# Table of outward shift of the neighbours and maximum shift of a host atom, hafnium vacancies in crystals that contain nitrogen

The table below lists outward shift of the neighbours and maximum shift of a host atom for 12 hafnium vacancies in crystals that contain nitrogen. All values were calculated with PBEsol in VASP 6.6.1.

| crystal | crystal structure | defect | mean outward shift of neighbours (Å) | max. shift of a host atom (Å) |
|---|---|---|---|---|
| Hf2TaNbN4 | P3m1 | Hf vacancy (site 2 of 2), cell of 31 atoms | 0.059 | 0.064 |
| HfN | NiAs type | Hf vacancy, cell of 35 atoms | 0.095 | 0.098 |
| HfTi2CN2 | P3m1 | Hf vacancy, cell of 23 atoms | 0.066 | 0.101 |
| Hf4Al2CN | P-3m1 | Hf vacancy (next to 3 C), cell of 31 atoms | 0.093 | 0.105 |
| Zr2HfN3 | P-3m1 | Hf vacancy, cell of 23 atoms | 0.107 | 0.107 |
| ZrHf3C2N2 | P4mm | Hf vacancy (site 1 of 3), cell of 31 atoms | 0.077 | 0.120 |
| ZrHf2W3N6 | P-6 | Hf vacancy (site 2 of 2), cell of 35 atoms | 0.108 | 0.125 |
| Hf2N2O | I4/mmm | Hf vacancy, cell of 24 atoms | 0.109 | 0.136 |
| Hf4TiN5 | C2/m | Hf vacancy (site 2 of 2), cell of 29 atoms | 0.083 | 0.140 |
| Hf3N4 | Fd-3m | Hf vacancy (6-fold site), cell of 27 atoms | 0.211 | 0.236 |
| Hf3Ti3N4O6 | Cm | Hf vacancy (site 1 of 3), cell of 47 atoms | 0.104 | 0.247 |
| Hf3Si3N8 | C2 | Hf vacancy (site 1 of 2), cell of 27 atoms | −0.283 | 1.066 |

In this table the outward shift of the neighbours and the maximum shift of a host atom show no clear relation.